This table reports calculated Fermi velocity and density of states near the Fermi level for 6 crystals that contain nitrogen. The calculations used PBE+D3 in Quantum ESPRESSO 7.5. Structural relaxation preceded the calculations and was carried out with PBE+D3(BJ). Unlike the other quantities, the mean atomic mass is obtained from the formula rather than from the calculations.

\begin{tabular}{lrrrr}
\hline
crystal & structure & mean Fermi velocity (×10⁵ m/s) & mean atomic mass (u) & DOS within 0.2 eV of the Fermi level (states/eV per atom) \\
\hline
ZnSiN2 & P-6m2 & 3.47 & 30.4 & 0.4 \\
B2SbN & Cmm2 & 6.53 & 39.3 & 0.2 \\
InCuNF & R3m & 1.92 & 52.8 & 0.2 \\
ZnGeN2 & P-6m2 & 3.17 & 41.5 & 0.4 \\
ZnSnN2 & P-6m2 & 2.82 & 53.0 & 0.2 \\
InAuNF & R3m & 1.85 & 86.2 & 0.3 \\
\hline
\end{tabular}

For the majority of entries, a higher mean atomic mass is accompanied by a lower Fermi velocity. B2SbN and ZnSiN2 depart from this tendency. B2SbN has the higher mean atomic mass (39.3 u against 30.4 u), yet its Fermi velocity (6.53 ×10⁵ m/s) is higher than that of ZnSiN2 (3.47 ×10⁵ m/s). For ZnSiN2 3.47 ×10⁵ m/s, ZnGeN2 3.17 ×10⁵ m/s, ZnSnN2 2.82 ×10⁵ m/s, which differ only in one element taken down a group, the Fermi velocity falls steadily.